## A worked example: mean nearest-neighbour distance and formation energy in crystals of three elements

Here we look at 10 crystals of three elements. For each one, the mean nearest-neighbour distance and formation energy were computed with PBEsol, using the unnamed plane-wave code, and the results are collected in the table.

| crystal | mean nearest-neighbour distance (Å) | formation energy (eV/atom) |
|---|---|---|
| ThPS (P4/nmm) | 2.83 | −1.65 |
| TiVGe4 (F222) | 2.58 | −0.38 |
| HfTiSi2 (Pmc2_1) | 2.52 | −0.85 |
| In2BiN (P4/nmm) | 2.46 | 0.28 |
| Si5Ge6Sn (P3m1) | 2.42 | 0.06 |
| MnCo2Ni (P3m1) | 2.41 | 0.02 |
| Si7GeSn2 (Cm) | 2.40 | 0.08 |
| GeSn2C2 (Imm2) | 2.04 | 0.72 |
| YGaO3 (R-3) | 2.02 | −2.62 |
| ThNi2H2 (P6/mmm) | 1.89 | −0.45 |

The highest formation energy belongs to GeSn2C2 (0.72 eV/atom), the lowest to YGaO3 (−2.62 eV/atom). Knowing the formation energy of a crystal in this table tells you little about its mean nearest-neighbour distance.